The following 9 crystals of space group P4/mmm are shown with volume per atom, density and Fermi velocity. The calculations used LAK and were run in VASP. The mean atomic mass is fixed by the formula. It is not an output of the calculations.

\begin{tabular}{lrrrr}
\hline
crystal & volume per atom (Å³) & mean atomic mass (u) & density (g/cm³) & mean Fermi velocity (×10⁵ m/s) \\
\hline
MgIn & 23.531 & 69.6 & 4.909 & 13.36 \\
NaAs & 19.700 & 49.0 & 4.127 & 12.68 \\
ZrHfN2 & 12.061 & 74.4 & 10.248 & 10.00 \\
ZrTaC2 & 12.226 & 74.0 & 10.058 & 8.31 \\
ZrTiN2 & 11.224 & 41.8 & 6.181 & 7.23 \\
HfTiCN & 11.180 & 63.1 & 9.371 & 7.20 \\
AlSnTe2 & 30.578 & 100.2 & 5.443 & 6.54 \\
TiAl2Ag & 16.537 & 52.4 & 5.264 & 4.96 \\
TiAl2Pt & 15.484 & 74.2 & 7.960 & 4.32 \\
\hline
\end{tabular}

Knowing the Fermi velocity of a crystal here says little about its density. MgIn has the highest Fermi velocity in the table, 13.36 ×10⁵ m/s. TiAl2Pt has the lowest Fermi velocity, 4.32 ×10⁵ m/s.